We start with 10 crystals that contain lanthanum. Their elastic constant C33, bulk modulus, density and shear modulus were calculated with MACE-MPA-0 in MACE 0.3.16, and the table shows the results.

```
crystal             C33 (GPa)  bulk modulus (GPa)  density (g/cm³)  shear modulus (GPa)
LaGa2FePt (I-4m2)       108.7                  79            9.189                 28.5
La2TiGaO6 (P4/mmm)      292.4                 195            6.712                 85.6
LaYGa2O6 (P4/mmm)       317.8                 187            6.597                 93.7
LaTlSe2 (R-3m)           53.3                  34            6.293                 18.4
La2ScAlO6 (R-3)         292.7                 174            6.043                 69.5
LaScCO (R3m)            251.7                 112            5.755                 62.4
NaLaBi (I4/mmm)          53.0                  24            5.699                 12.9
LaCu3S3 (R-3)           130.1                  66            5.286                 31.6
KLaZrO4 (P4/nmm)        146.8                  88            4.779                 41.9
LaScB2O6 (R-3)          154.4                 128            4.155                 46.9
```

The elastic constant C33 ranges from 53.0 GPa for NaLaBi up to 317.8 GPa for LaYGa2O6. As a rule, though not without exceptions, the crystals whose elastic constant C33 is higher also have a higher shear modulus. One exception is worth pointing out: La2ScAlO6 has a higher elastic constant C33 than La2TiGaO6 (292.7 GPa against 292.4 GPa), but its shear modulus is lower, 69.5 GPa compared with 85.6 GPa. If we separate out the 6 crystals that contain oxygen, their elastic constant C33 averages 242.6 GPa, against 86.3 GPa for the others.